**Table of band gaps for crystals of space group R-3 that contain oxygen**

Calculated values (GLLB-SC, GPAW) of the band gaps for 8 crystals of space group R-3 that contain oxygen follow. The geometries come from a prior relaxation with PBEsol. Mean atomic mass comes from the formula alone, not from the calculations.

| crystal | band gap (eV) | mean atomic mass (u) |
|---|---|---|
| MgSiO3 | 9.817 | 20 |
| MgSnO3 | 5.306 | 38 |
| MgGeO3 | 6.718 | 29 |
| Al3GaO6 | 7.748 | 25 |
| ZnGeO3 | 4.426 | 37 |
| Hf3SiO8 | 5.963 | 58 |
| KNbO3 | 6.488 | 36 |
| CdSnO3 | 2.945 | 56 |

Crystals with a larger band gap mostly have a lower mean atomic mass. Hf3SiO8 and ZnGeO3 do not fit. The band gap is larger for Hf3SiO8 (5.963 eV against 4.426 eV), while the mean atomic mass of Hf3SiO8 is higher (58 u against 37 u). Band gap drops steadily down the group: MgSiO3 9.817 eV, MgGeO3 6.718 eV, MgSnO3 5.306 eV.